Calculated mean nearest-neighbour distance and density of crystals of space group P3m1 that contain tin

For 12 crystals of space group P3m1 that contain tin we have calculated the mean nearest-neighbour distance and density with r2SCAN, using VASP, and the results are collected in the following table. The mean atomic mass needs no calculation of this kind, since the formula determines it.

| crystal | mean atomic mass (u) | mean nearest-neighbour distance (Å) | density (g/cm³) |
|---|---|---|---|
| Si7Ge3Sn2 | 54.33 | 2.42 | 3.933 |
| Si5Ge6Sn | 57.91 | 2.43 | 4.270 |
| Si5Ge5Sn2 | 61.75 | 2.42 | 4.364 |
| Si4GeSn3 | 67.64 | 2.51 | 4.374 |
| CaGaSnH | 57.38 | 2.14 | 4.691 |
| CdSnSb2 | 118.66 | 2.81 | 5.590 |
| Ge2SnC3 | 50.00 | 1.90 | 6.070 |
| CdSnPbS3 | 89.08 | 2.84 | 6.217 |
| CdSnPbTe3 | 136.85 | 3.13 | 7.162 |
| InSn | 116.76 | 3.30 | 7.193 |
| InCuSnBi | 126.51 | 2.78 | 8.364 |
| AgPd2Sn2 | 111.63 | 2.71 | 9.539 |

The mean atomic mass tends to follow the mean nearest-neighbour distance. Crystals whose mean nearest-neighbour distance is larger mostly show a higher mean atomic mass, though not in every case. Compare CdSnPbS3 with InCuSnBi. The mean nearest-neighbour distance is 2.84 Å for CdSnPbS3 and 2.78 Å for InCuSnBi, so that of CdSnPbS3 is larger. Even so, the mean atomic mass of CdSnPbS3, 89.08 u, is lower than that of InCuSnBi, 126.51 u. Of all the crystals in the table, InSn has the largest mean nearest-neighbour distance, 3.30 Å, and Ge2SnC3 the smallest, 1.90 Å.

A word of caution is in order: the calculations do not establish that each of these crystals can be made, and some of them exist only on paper.